Computed outward shift of the neighbours and maximum shift of a host atom for point defects in crystals that contain lithium

The table lists the outward shift of the neighbours and maximum shift of a host atom of 9 point defects in crystals that contain lithium. All values come from calculations with PET-MAD-S 1.6 in UPET.

```
crystal     crystal structure                                                                       defect  mean outward shift of neighbours (Å)  max. shift of a host atom (Å)
LiSbTe2                  R-3m  Li-on-Sb antisite, −1% biaxial strain in the (0001) plane, cell of 28 atoms                                 −0.06                          0.245
Li2CdGe               Heusler                                                 Cd vacancy, cell of 31 atoms                                 −0.18                          0.180
Li3PSe2S2                Fmm2                                           S-on-Se antisite, cell of 32 atoms                                 −0.10                          0.124
Li2Zn                     R3m                                   Li vacancy (site 1 of 2), cell of 26 atoms                                 −0.05                          0.118
LiFeP                  P4/nmm                                          Li-on-Fe antisite, cell of 24 atoms                                  0.10                          0.104
LiTiS2                  P-3m1                                          Li-on-Ti antisite, cell of 36 atoms                                  0.04                          0.093
Li2CdSiGe2                R3m                                          Ge-on-Si antisite, cell of 24 atoms                                  0.06                          0.082
LiGaAg2               Heusler                                          Ag-on-Li antisite, cell of 32 atoms                                  0.06                          0.062
Li3Cd                   Fm-3m                           Cd-on-Li antisite (next to 8 Li), cell of 32 atoms                                 −0.02                          0.023
```

A larger outward shift of the neighbours generally goes along with a smaller maximum shift of a host atom in this table, although the trend is not strict. Compared with the Cd-on-Li antisite in Li3Cd, the Li-on-Fe antisite in LiFeP has a larger outward shift of the neighbours (0.10 Å against −0.02 Å) and still a maximum shift of a host atom that is larger (0.104 Å against 0.023 Å). The Li-on-Sb antisite in LiSbTe2 shows the largest maximum shift of a host atom in the table, at 0.245 Å, while the Cd-on-Li antisite in Li3Cd shows the smallest maximum shift of a host atom, at 0.023 Å.